Below are 14 point defects in crystals that contain oxygen. For each, maximum gap near the Fermi level and maximum atomic spin moment were computed with AM05 in SIESTA. Before these calculations, each structure was relaxed with PBE.

| crystal | crystal structure | defect | max. gap near the Fermi level (eV) | max. spin moment of an atom (μB) |
|---|---|---|---|---|
| Ga2O3 | R-3c | Zn-doped, cell of 40 atoms | 2.152 | 0.10 |
| Li4TiO4 | Cmcm | Sc-doped, cell of 36 atoms | 4.390 | 0.19 |
| AlInCdO4 | R3m | Cd vacancy, cell of 27 atoms | 1.094 | 0.39 |
| LaYO3 | P3m1 | 25% Ti, −1.2% biaxial strain in the (0001) plane | 2.897 | 0.43 |
| GaIn3O6 | R3 | In vacancy (site 1 of 3), cell of 39 atoms | 1.108 | 0.44 |
| AlGaIn2O6 | R3 | In vacancy (site 1 of 2), cell of 39 atoms | 1.708 | 0.45 |
| Al2SiO5 | P-1 | Al vacancy (site 3 of 4), cell of 31 atoms | 4.914 | 0.50 |
| Zn3BeO4 | Cm | 8.33% Cu | 0.762 | 0.53 |
| GeSnO4 | Cmmm | Ge vacancy, cell of 23 atoms | 0.925 | 0.57 |
| HfO2 | P4_2/nmc | Hf vacancy, cell of 23 atoms | 3.511 | 0.66 |
| Si2GeO6 | C2 | 2.78% N | 3.057 | 0.74 |
| TiO2 | C2/m | Ti vacancy (6-fold site), cell of 35 atoms | 2.132 | 0.81 |
| SiO2 | P4_12_12 | H interstitial, cell of 25 atoms | 3.228 | 0.88 |
| LuVO4 | I4_1/a | O vacancy, cell of 23 atoms | 1.821 | 1.42 |

The O vacancy in LuVO4 has the largest maximum atomic spin moment in the table, 1.42 μB. Zn-doped Ga2O3 has the smallest maximum atomic spin moment, 0.10 μB. The maximum atomic spin moment does not follow the maximum gap near the Fermi level in any clear way. The crystals that contain gallium, 3 of them, have a mean maximum atomic spin moment of 0.33 μB. For those that do not, it is 0.65 μB. The maximum gap near the Fermi level of Zn-doped Ga2O3 is 2.152 eV, that of the Ti vacancy in TiO2 is 2.132 eV, nearly the same. The maximum atomic spin moment is 0.10 μB for Zn-doped Ga2O3 but 0.81 μB for the Ti vacancy in TiO2.